Tabulated are calculated density, volume per atom and formation energy (PBEsol, the unnamed code) for 17 crystals of space group R-3m that contain selenium. The column of mean atomic mass follows directly from each formula.

```
crystal       density (g/cm³)  volume per atom (Å³)  mean atomic mass (u)  formation energy (eV/atom)
GaCuSe2                   5.4                 22.37                  72.8                      -0.191
InAgSeS                   6.8                 20.39                  83.4                      -0.352
InCuSe2                   7.1                 19.62                  84.1                      -0.285
MgCd3Se4                  6.4                 21.82                  84.7                      -0.663
ZnSnSe2                   6.4                 22.11                  85.5                      -0.403
GeSb2Se4                  6.4                 23.42                  90.3                      -0.068
Zr2Hf2TiSe10              7.4                 20.67                  91.8                      -1.003
InAgSe2                   7.3                 21.66                  95.2                      -0.327
Ag2Bi2SeS3                7.7                 21.93                 101.1                      -0.260
Cd3HgSe4                  7.9                 22.44                 106.7                      -0.374
HgAsSe2                   8.1                 22.27                 108.4                      -0.072
InAuSe2                   9.0                 21.56                 117.4                      -0.218
Sn2Pb3Se5                 7.6                 27.54                 125.4                      -0.502
Pb4SeS3                   7.9                 26.36                 125.5                      -0.555
GeBi2Te2Se2               7.8                 27.63                 129.1                      -0.079
MgPb6Se7                  7.9                 27.25                 130.0                      -0.625
ZnPb6Se7                  8.2                 26.81                 133.0                      -0.497
```

Mean atomic mass and formation energy show no clear relation in this table. Among these crystals, GeSb2Se4 shows the highest formation energy and Zr2Hf2TiSe10 the lowest, with -0.068 eV/atom and -1.003 eV/atom.